### Point defects in crystals that contain antimony: distance to the site's neighbours and maximum gap near the Fermi level

The following table gives the distance to the site's neighbours and maximum gap near the Fermi level of 10 point defects in crystals that contain antimony, as calculated with r2SCAN+rVV10 in VASP.

```
crystal,crystal structure,defect,mean distance to neighbours (Å),max. gap near the Fermi level (eV)
ScBi2SbTe6,–,"Ga-doped, sheet, cell of 20 atoms",3.11,1.11
ScGe2SbTe5,P3m1,20% Cl,2.97,0.58
GeSb2Se4,–,"As-doped, sheet, cell of 28 atoms",2.71,0.56
Sb2Te2S,R3m,"12.5% Bi, +1.2% biaxial strain in the (0001) plane",3.16,0.55
PbSb2Te4,R-3m,"P-doped, cell of 28 atoms",2.66,0.52
BiSbTe3,–,"Si-doped, sheet, cell of 30 atoms",2.82,0.42
GeSb2Te2Se2,R3m,"Cl-doped, cell of 28 atoms",3.07,0.41
GeBi3SbTe7,P3m1,4.76% As,2.82,0.32
GeSb2Te4,R3m,6.25% I,3.24,0.23
GeSb2Te2S2,R3m,"Cu-doped, cell of 28 atoms",3.02,0.22
```

Ordering the crystals by maximum gap near the Fermi level did not bring their distance to the site's neighbours into any evident pattern. The largest maximum gap near the Fermi level in the table was found for Ga-doped ScBi2SbTe6 (1.11 eV), the smallest for Cu-doped GeSb2Te2S2 (0.22 eV). Separating the 6 crystals that contain germanium from the others gave a mean maximum gap near the Fermi level of 0.39 eV for the former and 0.65 eV for the latter.